Here we collect 10 crystals that contain scandium. For each one the table gives the effective hole mass and band gap, calculated with rSCAN using VASP 6.6.1. The crystal structures had been relaxed with PBEsol before these calculations.

| crystal | structure | hole mass (mₑ) | band gap (eV) |
|---|---|---|---|
| ScAlInN3 | I4mm | 0.68 | 1.20 |
| Sc2GaInO6 | P-3m1 | 0.78 | 2.77 |
| ScGa3O6 | R3 | 1.89 | 4.02 |
| YScAl2O6 | Fm-3m | 0.69 | 2.12 |
| LuScAl2O6 | P-3m1 | 1.11 | 4.78 |
| Sc2SO2 | P6_3/mmc | 0.90 | 2.39 |
| ScFe2BiO6 | R3 | 1.48 | 1.62 |
| ScAl2BiO6 | P-3m1 | 1.33 | 2.37 |
| Sc2AlInN4 | P4/mmm | 0.34 | 1.25 |
| Sc8AlInN10 | P4/m | 0.41 | 0.98 |

The largest effective hole mass in the table belongs to ScGa3O6 (1.89 mₑ). The smallest effective hole mass belongs to Sc2AlInN4 (0.34 mₑ). On the whole, a larger effective hole mass goes with a larger band gap in this table. Expect some exceptions.

An example that breaks the pattern: ScFe2BiO6 (effective hole mass 1.48 mₑ, band gap 1.62 eV) and Sc2GaInO6 (effective hole mass 0.78 mₑ, band gap 2.77 eV). Although the effective hole mass of ScFe2BiO6 is larger, its band gap is smaller. The 7 crystals that contain oxygen have a mean effective hole mass of 1.17 mₑ. For the others the mean is 0.48 mₑ.